**Computed distance to the site's neighbours, density of states near the Fermi level and change in volume per atom for point defects in crystals that contain hafnium**

I computed the distance to the site's neighbours, density of states near the Fermi level and change in volume per atom of 15 point defects in crystals that contain hafnium at the LDA level with GPAW, and the table below summarizes the values.

| crystal | crystal structure | defect | mean distance to neighbours (Å) | DOS within 0.4 eV of the Fermi level (states/eV per atom) | change in volume (%) |
|---|---|---|---|---|---|
| HfMo2 | cubic Laves | 25% Sc | 3.116 | 0.658 | −0.046 |
| Hf2Al3Au | R-3m | 12.5% Zr | 3.094 | 0.634 | 0.292 |
| HfV2 | cubic Laves | 25% W | 2.941 | 1.459 | −3.162 |
| ZrHfTeS3 | P3m1 | 16.7% As | 2.714 | 0.327 | −1.903 |
| ZrHfMo4 | F-43m | 25% W | 2.645 | 0.564 | 0.499 |
| Hf3Si3P8 | Imm2 | Zr-doped, cell of 28 atoms | 2.599 | 0.350 | 0.294 |
| Zr2HfN3 | P-3m1 | 16.7% F | 2.492 | 0.387 | 3.269 |
| HfN | rock salt | 12.5% S | 2.429 | 0.267 | 6.045 |
| HfTaC2 | R-3m | Y-doped, cell of 28 atoms | 2.348 | 0.261 | 1.435 |
| Zr5HfN6 | P-6m2 | 16.7% B | 2.321 | 0.360 | 3.239 |
| ZrHfN2 | P-6m2 | 25% O, −1.2% biaxial strain in the (0001) plane | 2.287 | 0.293 | 0.756 |
| Hf2SnC | P6_3/mmc | 25% Zr | 2.279 | 0.344 | 0.820 |
| HfTiN2 | P4/mmm | 25% C | 2.184 | 0.341 | 1.474 |
| Hf2InC | P6_3/mmc | 25% Ta | 2.183 | 0.313 | −3.310 |
| Zr5Hf3N8 | P-6m2 | 16.7% Ti | 2.180 | 0.254 | −1.070 |

As a rule, though with some exceptions, I find a higher density of states near the Fermi level for crystals whose distance to the site's neighbours is larger. The tendency does not hold for ZrHfTeS3 with 16.7% As and Zr5HfN6 with 16.7% B. The distance to the site's neighbours of ZrHfTeS3 with 16.7% As is larger (2.714 Å, against 2.321 Å for Zr5HfN6 with 16.7% B). Its density of states near the Fermi level is lower (0.327 states/eV per atom, against 0.360 states/eV per atom). Likewise, HfN with 12.5% S does not follow the trend when compared with Hf2SnC with 25% Zr. With a distance to the site's neighbours of 2.429 Å, HfN with 12.5% S exceeds the 2.279 Å of Hf2SnC with 25% Zr, while its density of states near the Fermi level (0.267 states/eV per atom) is lower than the 0.344 states/eV per atom found for Hf2SnC with 25% Zr. I find a mean distance to the site's neighbours of 2.316 Å for the 6 crystals that contain nitrogen, and 2.658 Å for the rest. Of the crystals in the table, HfMo2 with 25% Sc has the largest distance to the site's neighbours (3.116 Å) and Zr5Hf3N8 with 16.7% Ti the smallest (2.180 Å).